We calculated the density and mean nearest-neighbour distance for 17 crystals of space group Pm-3m, using r2SCAN in VASP, and collected the results in the table that follows. Keep in mind that the mean atomic mass is fixed by the formula and isn't calculated.

```
crystal   density (g/cm³)  mean nearest-neighbour distance (Å)  mean atomic mass (u)
Ba3SnS4              4.33                                 3.16                  82.4
Rb3AuO               4.64                                 2.99                  93.9
Ba3AsN               5.25                                 2.93                 100.2
Ga3InSb4             6.76                                 2.92                 101.4
Ba3PN                4.88                                 2.91                  91.4
As                   6.28                                 2.71                  74.9
Zn3PbS4              5.82                                 2.67                  66.4
Mg4Se3O              4.03                                 2.62                  43.8
Sc3TlB               5.67                                 2.53                  70.0
Cd3PdN               8.42                                 2.43                  91.5
Cd3HgO4              9.23                                 2.38                  75.2
Ti3PbB               7.36                                 2.35                  72.3
Zr3NbN4              7.48                                 2.27                  52.8
Al4AsN3              4.29                                 2.22                  28.1
Li8TeO3              2.77                                 2.20                  19.3
YAl3N4               4.54                                 2.18                  28.2
Cr3InN               8.00                                 2.11                  57.0
```

Ba3SnS4 comes out with the largest mean nearest-neighbour distance in the table, 3.16 Å, while Cr3InN has the smallest, 2.11 Å. The mean atomic mass and the mean nearest-neighbour distance go the same way on the whole, in that the higher the one, the larger the other, as a rule rather than without fail. The tendency does not hold for every pair. Cd3PdN has the higher mean atomic mass (91.5 u against 74.9 u for As), yet its mean nearest-neighbour distance of 2.43 Å is smaller than that of As, at 2.71 Å.